Table of crystals of three elements: effective electron mass and minimum direct gap

Calculated effective electron mass and minimum direct gap are given for 11 crystals of three elements. The calculations were done with r2SCAN in VASP. A separate method, PBE, was used earlier to relax the structures.

```
crystal,electron mass (mₑ),minimum direct gap (eV)
Hf2GeO6 (C222),0.63,4.9
Ge2SnS3 (Cm),0.54,1.3
RbAlO2 (Fd-3m),0.40,4.1
Lu3GaO6 (R3),0.39,4.7
Al4N3F3 (C2),0.36,3.7
ScGaN2 (Cm),0.36,3.2
HfPbO3 (Pbam),0.35,3.2
Al4AsP3 (Amm2),0.31,1.8
PbAs2S4 (Pnma),0.28,1.1
MoTe2O9 (P-3m1),0.25,1.0
Mg4TeSe3 (R3m),0.21,2.1
```

- A tendency is seen between minimum direct gap and effective electron mass. Where the minimum direct gap is larger, the effective electron mass is mostly larger too.
- Al4N3F3 is an exception. Its minimum direct gap is larger than that of Ge2SnS3 (3.7 eV against 1.3 eV). Yet its effective electron mass, 0.36 mₑ, is smaller than that of Ge2SnS3, 0.54 mₑ.
- If only the 5 crystals that contain oxygen are taken, the mean minimum direct gap is 3.6 eV. For the others, the mean is 2.2 eV.
- Of all entries, the minimum direct gap of Hf2GeO6 is largest (4.9 eV). That of MoTe2O9 is smallest (1.0 eV).